For 12 crystals of two elements, the Fermi velocity, density of states near the Fermi level and net spin moment per atom were calculated with LDA in Quantum ESPRESSO 7.5 and are given in the table. The crystal structures were relaxed with PBE before these calculations.

```
crystal             mean Fermi velocity (×10⁵ m/s)  DOS within 0.2 eV of the Fermi level (states/eV per atom)  net moment per atom (μB)
FeSe (NiAs type)                             1.181                                                      1.428                     0.000
Mn2Ni (I4/mmm)                               2.253                                                      1.720                     0.034
Fe2Pd (P-3m1)                                2.437                                                      1.241                     1.961
Ni2Pt (I4/mmm)                               2.704                                                      1.708                     0.545
FePd3 (Cu3Au type)                           2.798                                                      0.990                     1.075
Co2Rh (Immm)                                 2.800                                                      1.455                     1.397
Mg2Co (CdI2 type)                            2.815                                                      1.012                     0.391
Fe2Ni (CdI2 type)                            2.879                                                      1.014                     1.915
AlFe (CsCl type)                             3.092                                                      1.117                     0.344
Fe2Ni (I4/mmm)                               3.503                                                      0.832                     1.871
Co2Pd (P-3m1)                                3.670                                                      0.902                     1.263
FePt (R-3m)                                  4.069                                                      0.853                     1.592
```

- The density of states near the Fermi level ranges from 0.832 states/eV per atom for Fe2Ni (I4/mmm) to 1.720 states/eV per atom for Mn2Ni.
- Crystals with a higher density of states near the Fermi level tend to have a lower Fermi velocity.
- AlFe does not follow this tendency. Compared with FePd3, it has the higher density of states near the Fermi level (1.117 states/eV per atom against 0.990 states/eV per atom), but the higher Fermi velocity (3.092 ×10⁵ m/s against 2.798 ×10⁵ m/s).
- A further exception is found for Ni2Pt and FeSe: the density of states near the Fermi level of Ni2Pt is higher (1.708 states/eV per atom against 1.428 states/eV per atom), yet its Fermi velocity is higher than that of FeSe (2.704 ×10⁵ m/s against 1.181 ×10⁵ m/s).
- Despite almost equal values of density of states near the Fermi level, 1.428 states/eV per atom for FeSe and 1.455 states/eV per atom for Co2Rh, the Fermi velocity is 1.181 ×10⁵ m/s for the one and 2.800 ×10⁵ m/s for the other.
- A mean density of states near the Fermi level of 1.068 states/eV per atom is found for the 7 crystals that contain iron, compared with 1.359 states/eV per atom for the rest.